For 15 films that contain iron, the table gives the maximum atomic spin moment and work function as we calculate them with PBEsol, using Quantum ESPRESSO.

| crystal | crystal structure | film | max. spin moment of an atom (μB) | work function (eV) |
|---|---|---|---|---|
| FeSe(11-20) | NiAs type | 7.4 Å | 1.13 | 4.63 |
| FeB(001) | Cmcm | 8.9 Å | 1.65 | 5.14 |
| FeNiB2(010) | Amm2 | 4.3 Å | 1.84 | 4.85 |
| FeGe(10-10) | P6/mmm | 15.6 Å | 1.85 | 4.60 |
| Fe5Co(010) | Cmmm | 6.0 Å | 2.66 | 5.00 |
| FeCo3(111) | Cu3Au type | 4.0 Å | 2.66 | 5.01 |
| Fe3Co(010) | Cmmm | 7.9 Å | 2.73 | 5.02 |
| AlFeCo2(110) | – | 8 Å, Fe at the surface | 2.83 | 5.06 |
| FeRh(0001) | – | 9 Å, Fe at the surface | 2.83 | 4.59 |
| GaFe2Co3(110) | P4/mmm | 8.0 Å | 2.85 | 4.90 |
| FeNi3(100) | I4/mmm | 5.2 Å | 3.02 | 4.85 |
| MnFeCo2(010) | Imm2 | 4.0 Å | 3.31 | 4.65 |
| MnFeNi(100) | I4mm | 3.6 Å | 3.39 | 4.25 |
| MgFeF4(100) | Cmmm | 13.4 Å | 3.41 | 5.32 |
| Fe2CoO3(001) | I4/mmm | 19.0 Å | 3.43 | 3.86 |

Sorting by work function leaves the maximum atomic spin moment without a clear pattern. With almost equal work function, 4.85 eV for FeNiB2(010) and 4.90 eV for GaFe2Co3(110), the two crystals still differ clearly in maximum atomic spin moment (1.84 μB and 2.85 μB).